# Films that contain calcium and their calculated minimum direct gap and ionisation energy

Calculated values of the minimum direct gap and ionisation energy are reported here for 18 films that contain calcium. All calculations used HSE06@PBE as implemented in GPAW. The geometries were not optimised in these runs but taken from relaxations performed with r2SCAN.

```
crystal	crystal structure	film	minimum direct gap (eV)	ionisation energy (eV)
Ca2ZnN2(100)	I4/mmm	3.6 Å	1.253	2.69
Ca2Si(111)	antifluorite	8.3 Å	1.533	3.08
CaLiN(010)	Pnma	3.6 Å	1.313	3.13
Ca4Bi2O(100)	I4/mmm	9.4 Å	0.650	3.27
Ca2BrN(11-20)	R-3m	7.3 Å	2.113	3.76
SrCaOsH6(110)	F-43m	10.4 Å	3.054	4.76
SrCaZn4P4(010)	C2/m	4.0 Å	2.336	4.78
SrCaTe2(110)	P4/mmm	19.4 Å	2.594	4.99
CaZn2P2(10-11)	P-3m1	12.3 Å	1.845	5.31
Ca2TeSe(11-20)	R3m	9.5 Å	3.236	5.70
CaC2(110)	I4/mmm	13.5 Å	2.977	5.81
Ca3SeS2(11-20)	P-6m2	4.0 Å	3.741	5.90
CaH2(010)	Pnma	3.6 Å	5.040	6.17
CaI2(001)	Pnnm	4.5 Å	5.194	7.42
CaCl2(111)	fluorite	11.5 Å	6.772	8.31
CaMoO4(001)	I4_1/a	11.3 Å	5.194	8.56
CaF2(111)	fluorite	9.4 Å	8.962	9.84
CaZnF4(001)	I4_1/a	5.5 Å	7.550	10.17
```

In terms of ionisation energy, CaZnF4(001) (10.17 eV) and Ca2ZnN2(100) (2.69 eV) mark the two ends of the range. Crystals with a higher ionisation energy tend to have a larger minimum direct gap as well. The tendency does not hold for CaZn2P2(10-11) and SrCaOsH6(110). Although CaZn2P2(10-11) has a higher ionisation energy (5.31 eV, against 4.76 eV for SrCaOsH6(110)), its minimum direct gap of 1.845 eV is smaller than the 3.054 eV of SrCaOsH6(110). The comparison of Ca4Bi2O(100) with Ca2Si(111) yields a further exception. Of the two, Ca4Bi2O(100) has the higher ionisation energy, 3.27 eV as opposed to 3.08 eV. Its minimum direct gap, however, is smaller: 0.650 eV for Ca4Bi2O(100) against 1.533 eV for Ca2Si(111). Of the crystals listed, 3 contain nitrogen. Their mean ionisation energy is 3.19 eV, while that of the others is 6.27 eV.